**Table of defect formation energy and gap between filled and empty levels, tin vacancies in crystals that contain sulfur**

This entry records calculated defect formation energy and gap between filled and empty levels for 7 tin vacancies in crystals that contain sulfur. All values were obtained with PBEsol as implemented in GPAW.

```
crystal     crystal structure                                                      defect  defect formation energy (eV)  gap between filled and empty levels (eV)
SnS2                        –                         Sn vacancy, sheet, cell of 35 atoms                           4.1                                     0.899
SnSeS                       –  Sn vacancy (next to 4 S and 2 Se), sheet, cell of 26 atoms                           3.4                                     1.308
Cu2ZnSnS4                 I-4                                Sn vacancy, cell of 31 atoms                           3.3                                     0.000
Sn2SeS3                  Imm2         Sn vacancy (next to 5 S and 1 Se), cell of 23 atoms                           2.9                                     0.041
Sn3Se4S2                    –  Sn vacancy (next to 1 S and 5 Se), sheet, cell of 26 atoms                           2.5                                     0.568
Ge3Sn3Te5S                 P1                 Sn vacancy (next to 6 Te), cell of 23 atoms                           0.7                                     0.000
GeSn4Te2S3                 Cm                  Sn vacancy (site 3 of 4), cell of 29 atoms                           0.7                                     0.000
```

There is a general tendency for the defect formation energy to be higher in crystals whose gap between filled and empty levels is larger. The tendency does not hold for the Sn vacancy in Sn3Se4S2 and the Sn vacancy in Cu2ZnSnS4. Although the gap between filled and empty levels of the Sn vacancy in Sn3Se4S2 is larger (0.568 eV, compared with 0.000 eV), its defect formation energy of 2.5 eV is lower than the 3.3 eV of the Sn vacancy in Cu2ZnSnS4. The energies listed are those of neutral defects, referenced to atoms exchanged with the pure elements.